## Band gap and effective electron mass of crystals of space group P4/mmm that contain oxygen: calculated values

Calculations with PBEsol in VASP gave the band gap and effective electron mass for 9 crystals of space group P4/mmm that contain oxygen, which are tabulated below. All calculations used structures previously relaxed with r2SCAN. PBEsol typically underestimates band gaps relative to measurement.

```
crystal      band gap (eV)  electron mass (mₑ)
La2YAl3O9             3.15                 0.5
MgHfAl2O6             2.20                 0.4
CaHfAl2O6             2.13                 0.6
HfAl2PbO6             2.10                 0.5
SrHfAl2O6             2.08                 0.5
HfAl2SnO6             1.51                 0.5
Ba4Sn5PbO15           0.86                 0.2
Ba4CaSn5O15           0.81                 0.2
Ba2HfPbO6             0.47                 0.2
```

Crystals with a larger effective electron mass mostly showed a larger band gap as well. The tendency did not hold for SrHfAl2O6 compared with MgHfAl2O6: with a larger effective electron mass (0.5 mₑ against 0.4 mₑ), SrHfAl2O6 had a smaller band gap, 2.08 eV against 2.20 eV.